The table below gives the distance to the site's neighbours, maximum gap near the Fermi level and change in volume per atom of 14 point defects in crystals that contain phosphorus, calculated with PBEsol in the unnamed plane-wave code.

```
crystal,crystal structure,defect,mean distance to neighbours (Å),max. gap near the Fermi level (eV),change in volume (%)
Na4TiP2O9,Cmme,"Cd-doped, cell of 32 atoms",2.3080,3.49,-0.120
GaP,zinc blende,"W-doped, cell of 32 atoms",2.3259,0.61,0.284
BP,wurtzite,2.78% Sn,2.3377,0.76,2.476
Ga4AsP3,Amm2,"Ge-doped, cell of 32 atoms",2.4139,0.92,0.562
Al7GaP8,Pm,"As-doped, cell of 32 atoms",2.4362,1.64,0.682
Al4Ga4As5P3,Pm,"Ge-doped, cell of 32 atoms",2.4425,0.72,0.865
ZnSiP2,I-42d,25% Sn,2.4771,1.19,4.591
GaIn3P4,Amm2,"Cd-doped, cell of 32 atoms",2.4997,0.46,-0.296
AlGa2In2P5,Cm,"Sn-doped, cell of 30 atoms",2.5574,1.18,0.399
In4AsP3,Cm,"Cd-doped, cell of 32 atoms",2.5575,0.33,-0.285
Ga2AsP,P-4m2,"Sb-doped, cell of 32 atoms",2.5689,0.83,1.546
MgSnAsP,I2_12_12_1,"In-doped, cell of 32 atoms",2.5842,0.85,-0.026
AlIn3P4,P-42m,"6.25% Se, −2.4% biaxial strain in the (001) plane",2.6502,1.10,1.134
KMgP,Cmme,"Ca-doped, −4.5% biaxial strain in the (110) plane, cell of 24 atoms",3.4204,1.59,-0.607
```

The largest maximum gap near the Fermi level in the table belongs to Cd-doped Na4TiP2O9, at 3.49 eV, and the smallest to Cd-doped In4AsP3, at 0.33 eV. There is no evident connection here between change in volume per atom and maximum gap near the Fermi level.